### Computed mean nearest-neighbour distance, maximum zone-centre phonon frequency without LO shift and band gap in crystals that contain chlorine

In this table you will find 10 crystals that contain chlorine. I computed their mean nearest-neighbour distance, maximum zone-centre phonon frequency without LO shift and band gap with PBE+D3(BJ), running GPAW 26.7.0.

| crystal | structure | mean nearest-neighbour distance (Å) | max. phonon at Γ, no LO shift (cm⁻¹) | band gap (eV) |
|---|---|---|---|---|
| CsHgCl3 | cubic perovskite | 2.886 | 218 | 0.0 |
| Zn2NCl | P3m1 | 2.051 | 585 | 0.0 |
| Cd2AsCl | R3m | 2.612 | 197 | 0.0 |
| CuAsPCl | P3m1 | 2.466 | 361 | 0.3 |
| CuCl | P4/nmm | 2.390 | 249 | 0.9 |
| ZrSnCl8 | P2 | 2.396 | 391 | 2.4 |
| ScCl3 | R-3 | 2.485 | 352 | 3.6 |
| HfCdCl6 | R3 | 2.488 | 320 | 3.6 |
| CaCdCl4 | C2/m | 2.670 | 255 | 3.8 |
| YScCl6 | R3 | 2.511 | 315 | 3.9 |

- If I compare two crystals from the table, the one with the higher maximum zone-centre phonon frequency without LO shift more often than not has the smaller mean nearest-neighbour distance.
- Compare ScCl3 and CuCl. The maximum zone-centre phonon frequency without LO shift is 352 cm⁻¹ for ScCl3 and 249 cm⁻¹ for CuCl, the mean nearest-neighbour distance 2.485 Å and 2.390 Å. Here the crystal with the higher maximum zone-centre phonon frequency without LO shift has the larger mean nearest-neighbour distance, contrary to the trend.
- At one end of the range in mean nearest-neighbour distance stands CsHgCl3 with 2.886 Å, at the other Zn2NCl with 2.051 Å.

Calculations with PBE+D3(BJ) usually underestimate band gaps compared with measurement.